**Calculated band gaps of crystals that contain phosphorus**

Using the unnamed code, the band gaps of 13 crystals that contain phosphorus were calculated with HSE06. The results are tabulated below. The crystal structures had been relaxed beforehand with PBEsol. No calculation is involved in the mean atomic mass, which is fixed by the formula.

| crystal | structure | band gap (eV) | mean atomic mass (u) |
|---|---|---|---|
| In6PN5 | P31m | 0.6 | 65.83 |
| AlP | wurtzite | 2.7 | 28.98 |
| GaIn2P3 | P3m1 | 1.4 | 65.38 |
| Hf2AsP | P6_3/mmc | 0.0 | 115.72 |
| AlGaAsP | Pc | 2.0 | 50.65 |
| AlGa2AsP4 | P-4m2 | 0.0 | 45.66 |
| Ga2AsP | F-43m | 1.9 | 61.34 |
| AlGa3As2P2 | Cm | 2.1 | 55.99 |
| VPO4 | Cmmm | 0.0 | 24.32 |
| AlGa2AsP2 | C222_1 | 2.1 | 50.55 |
| Al2AsP | P3m1 | 2.3 | 39.96 |
| In5Sb2P3 | I-4m2 | 0.5 | 91.05 |
| AlP | WC type | 0.0 | 28.98 |

No clear relation between the band gap and the mean atomic mass is seen in this table.